Fermi velocity and mean nearest-neighbour distance of crystals of space group R-3m that contain platinum

Using Quantum ESPRESSO with PBEsol, the Fermi velocity and mean nearest-neighbour distance were calculated for 17 crystals of space group R-3m that contain platinum. The table shows the results. Mean atomic masses come straight from the formula, not from the calculations.

| crystal | mean atomic mass (u) | mean Fermi velocity (×10⁵ m/s) | mean nearest-neighbour distance (Å) |
|---|---|---|---|
| FeNi2Pt | 92.08 | 3.325 | 2.4833 |
| PdPt | 150.75 | 3.493 | 2.7473 |
| PtRh | 149.00 | 4.354 | 2.7194 |
| AuPt | 196.03 | 6.560 | 2.8076 |
| Cu3Pt | 96.43 | 8.496 | 2.5298 |
| AlCu2Pt | 87.29 | 6.327 | 2.5633 |
| FePt3 | 160.27 | 4.468 | 2.6318 |
| CuPt | 129.31 | 7.465 | 2.6269 |
| PtIr | 193.65 | 4.908 | 2.7263 |
| NiCu2Pt | 95.22 | 4.305 | 2.5004 |
| TiPtN2 | 67.74 | 3.649 | 2.1349 |
| AgPt | 151.48 | 8.385 | 2.7759 |
| NiAgPt2 | 139.18 | 3.282 | 2.6183 |
| FePt | 125.46 | 4.447 | 2.6587 |
| Cu2AgPt | 107.51 | 8.959 | 2.6445 |
| LaPt2Si | 139.29 | 6.182 | 2.6535 |
| PdPt3 | 172.91 | 3.710 | 2.7503 |

On the whole, the mean nearest-neighbour distance is larger where the mean atomic mass is higher. The tendency does not hold for FePt3 and PtRh: FePt3 has the higher mean atomic mass, 160.27 u against 149.00 u, but a smaller mean nearest-neighbour distance, 2.6318 Å against 2.7194 Å. For CuPt 2.6269 Å, AgPt 2.7759 Å, AuPt 2.8076 Å, where a single element moves down its group, the mean nearest-neighbour distance rises every time. At the top of the range of mean nearest-neighbour distance is AuPt with 2.8076 Å. At the bottom is TiPtN2 with 2.1349 Å.